The table below lists 11 point defects in crystals that contain tungsten with their maximum shift of a host atom, density of states near the Fermi level, defect formation energy and outward shift of the neighbours. All values were calculated with rev-vdW-DF2 in VASP.

```
crystal      crystal structure                                             defect  max. shift of a host atom (Å)  DOS within 0.4 eV of the Fermi level (states/eV per atom)  defect formation energy (eV)  mean outward shift of neighbours (Å)
TaWSe4                   P-6m2   W-on-Se antisite (next to 3 W), cell of 24 atoms                           0.20                                                       0.52                          5.04                                -0.182
HfWSe2S2                  P3m1        Se vacancy (next to 3 Hf), cell of 23 atoms                           0.49                                                       0.26                          2.09                                 0.214
Nb2W2Te3Se5               P3m1         Se vacancy (site 3 of 5), cell of 35 atoms                           0.14                                                       0.46                          3.49                                -0.117
NbWMo2S8                  Pmm2   W-on-Mo antisite (site 2 of 2), cell of 24 atoms                           0.01                                                       0.30                          0.21                                 0.000
TiWSe2S2                 P-6m2                       Ti vacancy, cell of 23 atoms                           0.99                                                       0.19                          4.39                                 0.017
ZrWSb2Cl2                P-6m2                 W-on-Sb antisite, cell of 24 atoms                           0.17                                                       0.31                          1.42                                -0.165
TaWS4                    P-6m2                       Ta vacancy, cell of 23 atoms                           0.07                                                       0.29                          5.34                                 0.030
NbWTe4                   P-6m2  Nb-on-Te antisite (next to 3 W), cell of 24 atoms                           0.18                                                       0.53                          2.73                                -0.179
NbW3Se8                   Pmm2         Se vacancy (site 1 of 4), cell of 23 atoms                           0.09                                                       0.40                          3.29                                -0.067
NbW3Te8                     Pm         Te vacancy (site 3 of 8), cell of 23 atoms                           0.22                                                       0.42                          2.80                                -0.039
TaWSe2S2                  P3m1                       Ta vacancy, cell of 23 atoms                           0.49                                                       0.21                          4.06                                 0.047
```

If you compare pairs of crystals, the one with the larger outward shift of the neighbours mostly has the lower density of states near the Fermi level. The tendency does not hold for the Se vacancy in HfWSe2S2 and the Ti vacancy in TiWSe2S2. The outward shift of the neighbours of the Se vacancy in HfWSe2S2 is 0.214 Å and that of the Ti vacancy in TiWSe2S2 is 0.017 Å, but the density of states near the Fermi level of the Se vacancy in HfWSe2S2 (0.26 states/eV per atom) is higher than that of the Ti vacancy in TiWSe2S2 (0.19 states/eV per atom). The outward shift of the neighbours ranges from -0.182 Å for the W-on-Se antisite in TaWSe4 up to 0.214 Å for the Se vacancy in HfWSe2S2. Crystals that contain sulfur (5 of them) have a mean outward shift of the neighbours of 0.062 Å, whereas the other crystals average -0.125 Å. The defects are neutral, and their energies are for atoms exchanged with the pure elements.